## Table: maximum gap near the Fermi level and maximum atomic spin moment of point defects in crystals that contain manganese

Here are maximum gap near the Fermi level and maximum atomic spin moment for 11 point defects in crystals that contain manganese. None of these are measured. They were calculated with r2SCAN in VASP.

```
crystal     crystal structure                                             defect  max. gap near the Fermi level (eV)  max. spin moment of an atom (μB)
La2MgMnO6                 R-3                         Li-doped, cell of 40 atoms                               2.696                               2.7
Cs2MnTe2                 C2/c                         Rb-doped, cell of 30 atoms                               2.552                               4.3
MnS                     I-4m2                         Zn-doped, cell of 32 atoms                               2.161                               4.3
MgMnO2                 P2_1/m  Mn-on-Mg antisite (site 2 of 2), cell of 32 atoms                               1.752                               4.5
Ba3Mn2O8                 R-3m         Ba vacancy (6-fold site), cell of 25 atoms                               1.067                               1.6
MnF2                 P4_2/mnm                        F vacancy, cell of 23 atoms                               1.060                               4.7
LiMn2InTe4              I-42m                       Mn vacancy, cell of 31 atoms                               1.059                               4.4
K2MnS2                   Ibam                                             25% As                               1.051                               4.2
Ba2MnMoO6               Fm-3m                       Ba vacancy, cell of 29 atoms                               0.706                               4.2
Li2MnN2                 P-3m1                                            6.25% C                               0.643                               3.0
Na14Mn2O9                 P-3          O vacancy (site 2 of 3), cell of 24 atoms                               0.453                               4.3
```

Knowing the maximum atomic spin moment of a crystal here does not help to guess its maximum gap near the Fermi level. The maximum gap near the Fermi level ranges from 0.453 eV for the O vacancy in Na14Mn2O9 to 2.696 eV for Li-doped La2MgMnO6.